### Table of shear modulus and formation energy for crystals of space group Cc

The table below lists the shear modulus and formation energy of 9 crystals of space group Cc, which we calculate with SevenNet-l3i5 in SevenNet 0.13.0.

```
crystal	shear modulus (GPa)	formation energy (eV/atom)
NbSbO5	67.11	-1.905
Mg2SiGeO6	51.82	-2.458
NbBiO5	46.93	-1.586
Mg2SiSnO6	46.12	-2.310
ZrSiN2O	44.41	-1.796
AlGaPbO4	32.56	-2.081
SiGeAs2O	13.24	-0.511
BiSbTe3	5.25	-0.086
GaSbTe3	4.99	-0.156
```

As a rule, where the formation energy is higher, the shear modulus is lower. The tendency does not hold for NbBiO5 and AlGaPbO4. With -1.586 eV/atom against -2.081 eV/atom, NbBiO5 has the higher formation energy, yet its shear modulus (46.93 GPa) is higher than that of AlGaPbO4 (32.56 GPa). Of all crystals in the table, NbSbO5 has the highest shear modulus (67.11 GPa) and GaSbTe3 the lowest (4.99 GPa).